In-plane Young's modulus, mean nearest-neighbour distance and band gap for single layers that contain bromine

This page collects calculated in-plane Young's modulus, mean nearest-neighbour distance and band gap for 7 single layers that contain bromine. The calculations used LDA as implemented in CP2K 2026.2.

| crystal | in-plane Young's modulus (N/m) | mean nearest-neighbour distance (Å) | band gap (eV) |
|---|---|---|---|
| YBrO | 120.31 | 2.4942 | 4.7 |
| SbBrO | 99.52 | 2.5329 | 1.6 |
| Ge2Sn2P2IBr | 67.79 | 2.5752 | 1.0 |
| BiBrO | 90.98 | 2.5977 | 2.2 |
| ZnCdBr4 | 34.22 | 2.6225 | 3.4 |
| ZnHgBr4 | 26.78 | 2.6255 | 2.1 |
| CdBr2 | 28.36 | 2.7571 | 3.3 |

The in-plane Young's modulus is highest for YBrO and lowest for ZnHgBr4, with values of 120.31 N/m and 26.78 N/m. The in-plane Young's modulus and the mean nearest-neighbour distance tend to move in opposite directions: where the in-plane Young's modulus is higher, the mean nearest-neighbour distance is usually smaller. Compare BiBrO and Ge2Sn2P2IBr: the in-plane Young's modulus of BiBrO is higher (90.98 N/m against 67.79 N/m), while its mean nearest-neighbour distance of 2.5977 Å is larger than the 2.5752 Å of Ge2Sn2P2IBr. The mean in-plane Young's modulus is 103.60 N/m for the 3 crystals that contain oxygen and 39.29 N/m for all others.